**Crystals of space group Pm that contain molybdenum compared by formation energy, density and mean nearest-neighbour distance**

For 7 crystals of space group Pm that contain molybdenum, the formation energy, density and mean nearest-neighbour distance were computed at the r2SCAN level with VASP. The table gives the results.

<table>
<tr><th>crystal</th><th>formation energy (eV/atom)</th><th>density (g/cm³)</th><th>mean nearest-neighbour distance (Å)</th></tr>
<tr><td>Nb2Mo2Se3S3</td><td>-0.91</td><td>6.3</td><td>2.4609</td></tr>
<tr><td>Hf2TiMoSi4</td><td>-0.64</td><td>8.1</td><td>2.5099</td></tr>
<tr><td>TaWMo2As2P2</td><td>-0.48</td><td>10.2</td><td>2.4872</td></tr>
<tr><td>Nb2PtIrMo4</td><td>-0.24</td><td>12.4</td><td>2.5669</td></tr>
<tr><td>WMoSbAsP2</td><td>-0.15</td><td>8.7</td><td>2.4223</td></tr>
<tr><td>Ta3W4Mo</td><td>0.09</td><td>16.8</td><td>2.6393</td></tr>
<tr><td>Ag3Ir3W4Mo2</td><td>0.25</td><td>16.4</td><td>2.7204</td></tr>
</table>

In most pairs of crystals, the one with the higher density also has the higher formation energy. Compare TaWMo2As2P2 and WMoSbAsP2: the density is 10.2 g/cm³ for TaWMo2As2P2 and 8.7 g/cm³ for WMoSbAsP2, while the formation energy is -0.48 eV/atom and -0.15 eV/atom. Against the tendency, the formation energy of TaWMo2As2P2 is lower.